**Calculated minimum optical phonon frequency, mean nearest-neighbour distance and formation energy for crystals of space group R3m**

For 10 crystals of space group R3m, the minimum optical phonon frequency, mean nearest-neighbour distance and formation energy given here were computed with PBEsol, using the unnamed plane-wave code.

```
crystal      min. optical phonon at Γ (cm⁻¹)  mean nearest-neighbour distance (Å)  formation energy (eV/atom)
AlSbAsN                               -94.69                                2.161                        0.37
ZnPb3Te2Se2                            11.64                                2.954                       -0.37
Ge11Pb3                                21.61                                2.531                        0.18
In5Sb3P2                               26.01                                2.656                       -0.07
ZnBiAsSe                               27.88                                2.531                       -0.20
AlGa4As2P3                             46.91                                2.377                       -0.39
Al2GaInP4                              51.42                                2.379                       -0.42
ZnO                                    56.08                                1.969                       -1.47
B7Sb2As2P3                             66.43                                2.029                        0.01
MoGeC2                                 96.16                                1.986                        0.60
```

- The minimum optical phonon frequency ranges from -94.69 cm⁻¹ for AlSbAsN to 96.16 cm⁻¹ for MoGeC2.
- As a rule, though with exceptions, a crystal whose minimum optical phonon frequency is higher has a smaller mean nearest-neighbour distance.
- Compare ZnBiAsSe with AlSbAsN. The former has the higher minimum optical phonon frequency, 27.88 cm⁻¹ against -94.69 cm⁻¹, but its mean nearest-neighbour distance is larger, 2.531 Å against 2.161 Å.
- Separating out the 3 crystals that contain antimony gives a mean minimum optical phonon frequency of -0.75 cm⁻¹ for that group and 44.53 cm⁻¹ for the remainder.

The phonon frequencies below include negative entries, which by convention mark imaginary modes and indicate that this form of the structure is not stable.